### Computed minimum direct gap and mean nearest-neighbour distance for films that contain aluminium

We collect here the minimum direct gap and mean nearest-neighbour distance of 9 films that contain aluminium. PBEsol calculations in CP2K 2026.2 provide every value.

| crystal | crystal structure | film | minimum direct gap (eV) | mean nearest-neighbour distance (Å) |
|---|---|---|---|---|
| AlIn2As2P(010) | Imm2 | 18.7 Å | 0.805 | 2.498 |
| LiAlBr4(100) | Cmmm | 16.8 Å | 0.828 | 2.464 |
| AlInSbP(11-20) | P3m1 | 4.3 Å | 1.582 | 2.461 |
| AlAs(11-20) | wurtzite | 8.1 Å | 1.629 | 2.448 |
| Al2GaAs2P(11-20) | P3m1 | 4.0 Å | 1.961 | 2.369 |
| Al2GaIn2P5(11-20) | R3m | 4.0 Å | 2.096 | 2.349 |
| AlN(0001) | P6_3/mmc | 12.6 Å | 3.506 | 1.915 |
| TaAlO4(001) | P2/c | 4.9 Å | 2.815 | 1.833 |
| Al2O3(0001) | R-3c | 10.8 Å | 4.920 | 1.816 |

At the top of the range in mean nearest-neighbour distance stands AlIn2As2P(010) with 2.498 Å. At the bottom stands Al2O3(0001) with 1.816 Å. The table shows a tendency for the minimum direct gap to decrease as the mean nearest-neighbour distance increases.

Compare AlN(0001) with TaAlO4(001): the mean nearest-neighbour distance of AlN(0001), 1.915 Å, exceeds that of TaAlO4(001), 1.833 Å, yet the minimum direct gap of AlN(0001), 3.506 eV, is larger than the 2.815 eV of TaAlO4(001). TaAlO4(001) and Al2O3(0001) have nearly the same mean nearest-neighbour distance, 1.833 Å and 1.816 Å, but their minimum direct gap differs clearly: 2.815 eV against 4.920 eV.